Computed volume per atom and minimum direct gap for crystals with the antifluorite structure

The table below lists the volume per atom and minimum direct gap of 6 crystals with the antifluorite structure, all calculated with PBE+D3(BJ) in CP2K.

```
crystal  volume per atom (Å³)  minimum direct gap (eV)
Li2O                    7.863                    5.566
Li2S                   14.677                    4.485
Li2Se                  16.950                    3.571
Na2Te                  31.013                    2.156
K2S                    33.329                    2.710
Rb2S                   38.475                    2.458
```

The volume per atom ranges from 7.863 Å³ for Li2O up to 38.475 Å³ for Rb2S. Crystals with a larger volume per atom mostly have a smaller minimum direct gap. The trend does not hold for K2S and Na2Te. The volume per atom of K2S (33.329 Å³) exceeds that of Na2Te (31.013 Å³), while the minimum direct gap of K2S (2.710 eV) is larger than the 2.156 eV of Na2Te. In the series Li2O 7.863 Å³, Li2S 14.677 Å³, Li2Se 16.950 Å³, only one element changes, moving down a group of the periodic table, and the volume per atom rises at every step. Among the crystals, 3 contain lithium. Their mean volume per atom is 13.163 Å³, against 34.272 Å³ for all the others.